Computed change in volume per atom and distance to the site's neighbours of point defects in crystals that contain nickel

The table lists the change in volume per atom and distance to the site's neighbours of 10 point defects in crystals that contain nickel, calculated with MS2 in VASP.

| crystal | crystal structure | defect | change in volume (%) | mean distance to neighbours (Å) |
|---|---|---|---|---|
| CoNi2Si6 | P-3m1 | 25% Fe | -0.2 | 2.302 |
| VNi2 | Immm | 25% Pt | 7.9 | 2.565 |
| NiPdGe | P4/nmm | 25% Co | -0.1 | 2.415 |
| Fe3Co4Ni5 | Pmm2 | 25% Au | 5.4 | 2.588 |
| Fe2CoNi | P4/mmm | 25% Li | 0.5 | 2.615 |
| NiAs2 | Pnnm | 25% Al | 5.9 | 2.523 |
| FeCoNiPd | Pmmm | 25% Ag | 4.0 | 2.648 |
| Al4Ni3Cu | R-3m | 25% Ga | 0.1 | 2.654 |
| CoNi3Si8 | Pmmm | Cu-doped, cell of 24 atoms | 1.6 | 2.372 |
| ZrAlNi | P-62m | 16.7% Ga | -0.5 | 2.815 |

These results do not tie the distance to the site's neighbours to the change in volume per atom in any consistent way. ZrAlNi with 16.7% Ga has the largest distance to the site's neighbours in the table, at 2.815 Å, and CoNi2Si6 with 25% Fe the smallest, at 2.302 Å.